Maximum shift of a host atom and outward shift of the neighbours of point defects in crystals that contain zirconium

This table holds calculated maximum shift of a host atom and outward shift of the neighbours for 8 point defects in crystals that contain zirconium. The method is PET-MAD-S 1.6, the program UPET.

```
crystal	crystal structure	defect	max. shift of a host atom (Å)	mean outward shift of neighbours (Å)
Zr3N4	I-43d	N vacancy, cell of 27 atoms	0.15	-0.005
ZrHfPtS6	–	Hf-on-Pt antisite, sheet, cell of 36 atoms	0.12	0.117
ZrMo2	cubic Laves	Zr vacancy, cell of 23 atoms	0.03	-0.008
ZrNbF6	Fm-3m	Zr-on-Nb antisite, cell of 32 atoms	0.03	-0.025
Zr4MoC5	R-3m	C vacancy (site 3 of 3), cell of 29 atoms	0.33	0.202
Zr4Hf2CN5	P3m1	Zr vacancy (site 4 of 4), cell of 35 atoms	0.10	0.087
ZrHfSbAs	P6_3mc	Sb vacancy, cell of 31 atoms	0.14	0.114
Zr2InC	P6_3/mmc	Zr-on-In antisite, cell of 32 atoms	0.06	0.007
```

As a rule, where the outward shift of the neighbours is larger, the maximum shift of a host atom is larger too. Compare the Hf-on-Pt antisite in ZrHfPtS6 with the N vacancy in Zr3N4: outward shift of the neighbours 0.117 Å against -0.005 Å, maximum shift of a host atom 0.12 Å against 0.15 Å. The outward shift of the neighbours of the Hf-on-Pt antisite in ZrHfPtS6 is larger, and still its maximum shift of a host atom is smaller. Averaged over the 3 crystals that contain hafnium, the outward shift of the neighbours is 0.106 Å, against 0.034 Å for the others. The C vacancy in Zr4MoC5 has the largest outward shift of the neighbours, 0.202 Å, and the Zr-on-Nb antisite in ZrNbF6 the smallest, -0.025 Å.